## Volume per atom, band gap and formation energy of crystals that contain oxygen

The table lists the volume per atom, band gap and formation energy of 11 crystals that contain oxygen, all calculated with PBE+D3 in SIESTA. PBE+D3 usually gives band gaps that are smaller than the measured values.

| crystal | structure | volume per atom (Å³) | band gap (eV) | formation energy (eV/atom) |
|---|---|---|---|---|
| CdPO3 | R3 | 15.9 | 1.28 | -1.50 |
| LaSbO4 | Pbcn | 15.7 | 2.69 | -2.30 |
| SnPbO3 | R3c | 14.4 | 1.24 | -1.48 |
| LiBiO3 | R-3 | 12.8 | 0.84 | -1.20 |
| InAgP2O6 | C2 | 12.8 | 1.02 | -1.53 |
| Mg3Al2O6 | R3m | 10.7 | 3.51 | -2.82 |
| Ge3SnO8 | P2 | 10.3 | 0.98 | -1.56 |
| Mg2SiO4 | spinel | 9.6 | 4.67 | -2.91 |
| Si3SnO8 | P2 | 8.9 | 3.23 | -2.33 |
| MgH2O2 | P-3m1 | 7.9 | 4.51 | -1.86 |
| BeO | wurtzite | 6.9 | 7.50 | -2.79 |

Of all entries, BeO shows the largest band gap (7.50 eV), while LiBiO3 shows the smallest (0.84 eV). The table shows a tendency for the formation energy to decrease as the band gap increases. CdPO3 and Ge3SnO8 run against this trend: CdPO3 has the larger band gap (1.28 eV against 0.98 eV), yet its formation energy is higher, -1.50 eV/atom against -1.56 eV/atom. A further exception involves MgH2O2 and Si3SnO8. The band gap of MgH2O2 is larger than that of Si3SnO8 (4.51 eV versus 3.23 eV), but the formation energy of MgH2O2, at -1.86 eV/atom, is higher than the -2.33 eV/atom of Si3SnO8. Averaged over the 3 crystals that contain magnesium, the band gap comes to 4.23 eV, compared with 2.35 eV for the rest.